### Density, band gap and mean nearest-neighbour distance for a set of crystals that contain lithium

The table below lists the density, band gap and mean nearest-neighbour distance of 12 crystals that contain lithium, all calculated with PW91 in SIESTA 5.4.2.

```
crystal	structure	density (g/cm³)	band gap (eV)	mean nearest-neighbour distance (Å)
Li2Mg	Cmcm	1.03	0.0	2.943
Li5Zr2	R-3m	2.61	0.0	2.746
LiMg2Ge	Heusler	2.74	0.0	2.932
Li2ZrTi	Imma	3.17	0.0	2.926
Li3Ag	Fm-3m	3.25	0.0	2.775
Li5Cd2	R-3m	3.40	0.0	2.827
LiZr	P4/nmm	3.78	0.0	3.028
LiGaO2	R3m	3.95	0.7	1.866
Li2MgPb	P6_3/mmc	4.35	0.0	2.885
Li6AgHg	P4/mmm	4.39	0.0	2.777
BaLiF3	cubic perovskite	5.15	6.7	2.175
LiScHf2O6	Pmm2	5.97	3.4	2.016
```

The mean nearest-neighbour distance is largest for LiZr, at 3.028 Å, and smallest for LiGaO2, at 1.866 Å. On the whole, a larger band gap goes along with a smaller mean nearest-neighbour distance in this set. This does not hold for BaLiF3 and LiGaO2: the band gap of BaLiF3 is larger (6.7 eV compared with 0.7 eV), but its mean nearest-neighbour distance is larger, 2.175 Å against 1.866 Å.